# Crystals that contain tantalum: formation energy, density and mean nearest-neighbour distance

optB88-vdW calculations in CP2K give the formation energy, density and mean nearest-neighbour distance of the 12 crystals that contain tantalum listed here. Unlike the other columns, the mean atomic mass comes from the formula alone.

\begin{tabular}{lrrrrr}
\hline
crystal & structure & formation energy (eV/atom) & density (g/cm³) & mean nearest-neighbour distance (Å) & mean atomic mass (u) \\
\hline
TaSi2C3 & Cm & 0.5504 & 6.03 & 1.80 & 46 \\
TaVN2 & P3m1 & -1.2184 & 9.41 & 2.02 & 65 \\
Ta2VN3 & P-6 & -1.3707 & 11.66 & 2.05 & 76 \\
TaNb2N3 & Immm & -1.2304 & 10.45 & 2.18 & 68 \\
TaW3S8 & P-6m2 & -1.0978 & 7.30 & 2.44 & 82 \\
TaWS4 & P-3m1 & -1.1934 & 7.20 & 2.45 & 82 \\
TiTa2MoS8 & Pmm2 & -1.2714 & 5.49 & 2.45 & 64 \\
TaNb3S8 & P-6m2 & -1.2736 & 4.95 & 2.50 & 60 \\
TaPt2Se6 & C2/m & -0.4522 & 8.40 & 2.57 & 116 \\
TaNbMo2Se8 & Pmm2 & -0.7397 & 6.79 & 2.59 & 91 \\
TaSi & Cmmm & -0.1118 & 10.91 & 2.59 & 105 \\
Zr2HfTaSe8 & P2/m & -1.2801 & 6.52 & 2.66 & 98 \\
\hline
\end{tabular}

In this table, mean atomic mass and formation energy show no clear relation.